Computed change in volume per atom and distance to the site's neighbours, point defects in crystals that contain tellurium

CP2K was used with PBE+D3(BJ) to calculate the change in volume per atom and distance to the site's neighbours of the 10 point defects in crystals that contain tellurium tabulated below.

| crystal | crystal structure | defect | change in volume (%) | mean distance to neighbours (Å) |
|---|---|---|---|---|
| Hg2TeS | P3m1 | Ga-doped, cell of 36 atoms | −0.7 | 2.56 |
| Cd2TeSe | P3m1 | S-doped, cell of 36 atoms | −0.7 | 2.60 |
| BiSbTe3 | Cm | 5.56% As | −2.1 | 2.78 |
| Bi2TeSe2 | R-3m | 12.5% As | −1.4 | 2.87 |
| Te | P3_121 | 5.56% Sb | −0.6 | 2.96 |
| InSb3Te3Se3 | R3m | 8.33% Sn | −0.3 | 2.98 |
| Sb2TeSe2 | R3m | 25% Bi, +2% biaxial strain in the (0001) plane | −0.6 | 3.02 |
| In2TeSe | R3m | I-doped, cell of 28 atoms | 1.9 | 3.06 |
| In2BiSbTe6 | Cm | Pb-doped, cell of 30 atoms | 0.4 | 3.15 |
| Sb2Te2Se | R-3m | 25% I | 2.9 | 3.22 |

As a rule, though not without exception, a larger distance to the site's neighbours is accompanied by a larger change in volume per atom in this set. The trend does not hold for BiSbTe3 with 5.56% As and Ga-doped Hg2TeS. Although BiSbTe3 with 5.56% As has the larger distance to the site's neighbours of the two (2.78 Å versus 2.56 Å), its change in volume per atom of −2.1 % is smaller than that of Ga-doped Hg2TeS (−0.7 %). Sb2Te2Se with 25% I has the largest distance to the site's neighbours of all entries, at 3.22 Å. At the other end is Ga-doped Hg2TeS, with 2.56 Å. Splitting the table, the 5 crystals that contain antimony average 3.03 Å in distance to the site's neighbours, and the remainder 2.81 Å.